## Volumes per atom in crystals that contain rubidium

This table covers 11 crystals that contain rubidium. It gives their volumes per atom, calculated with PBE+U. The program was VASP 6.6.1. The mass column needs no calculation. The formula fixes it.

```
crystal,volume per atom (Å³),mean atomic mass (u)
Rb2MnO3 (Cmce),20.24,45.6
RbSc2VF10 (Pmma),14.69,29.7
Rb3VO3F2 (Fmm2),20.69,43.7
Rb3KCr2O5 (C2/c),20.67,43.6
RbCrNiF6 (Imma),15.58,34.5
RbFe3F10 (I-42m),11.25,31.6
Rb3MnCu2F9 (P4/mmm),14.83,40.6
Rb2VB2O6 (R-3m),13.38,30.9
RbNb2CoO7 (P2/c),14.55,40.2
Rb2KMnF7 (P4/mbm),17.97,36.2
Rb3Mg2FeF9 (P6_3/mmc),15.11,35.5
```

The largest volume per atom belongs to Rb3VO3F2, at 20.69 Å³. The smallest volume per atom belongs to RbFe3F10, at 11.25 Å³. In most cases a higher mean atomic mass goes with a larger volume per atom. This is a tendency, not a law.

Not every pair fits. For RbNb2CoO7 the mean atomic mass is 40.2 u and the volume per atom is 14.55 Å³. For RbCrNiF6 they are 34.5 u and 15.58 Å³. The volume per atom of RbNb2CoO7 is smaller, although its mean atomic mass is higher. For the 5 crystals that contain oxygen, the volume per atom averages 17.91 Å³. The remaining crystals average 14.90 Å³.